**Elemental crystals: Fermi velocity, mean nearest-neighbour distance, density and maximum zone-centre phonon frequency without LO shift**

The table below gives calculated Fermi velocity, mean nearest-neighbour distance, density and maximum zone-centre phonon frequency without LO shift for 7 elemental crystals, obtained with PBE as implemented in the unnamed code.

\begin{tabular}{lrrrrr}
\hline
crystal & structure & mean Fermi velocity (×10⁵ m/s) & mean nearest-neighbour distance (Å) & density (g/cm³) & max. phonon at Γ, no LO shift (cm⁻¹) \\
\hline
Ti & hcp & 2.715 & 2.879 & 4.569 & 178 \\
Zr & P6/mmm & 3.197 & 2.990 & 6.555 & 145 \\
Fe & hcp & 3.598 & 2.409 & 9.091 & 325 \\
Ta & P6/mmm & 4.468 & 2.730 & 16.124 & 147 \\
Nb & P6/mmm & 4.497 & 2.681 & 8.345 & 192 \\
Os & hcp & 7.735 & 2.693 & 22.133 & 213 \\
Au & hcp & 12.387 & 2.913 & 18.162 & 134 \\
\hline
\end{tabular}

The values of Fermi velocity span from 2.715 ×10⁵ m/s (Ti) up to 12.387 ×10⁵ m/s (Au). There is a broad tendency for a higher Fermi velocity to go with a higher density. One counter-example is Nb, whose Fermi velocity of 4.497 ×10⁵ m/s is higher than the 3.598 ×10⁵ m/s of Fe. Even so, its density is lower, at 8.345 g/cm³ compared with 9.091 g/cm³.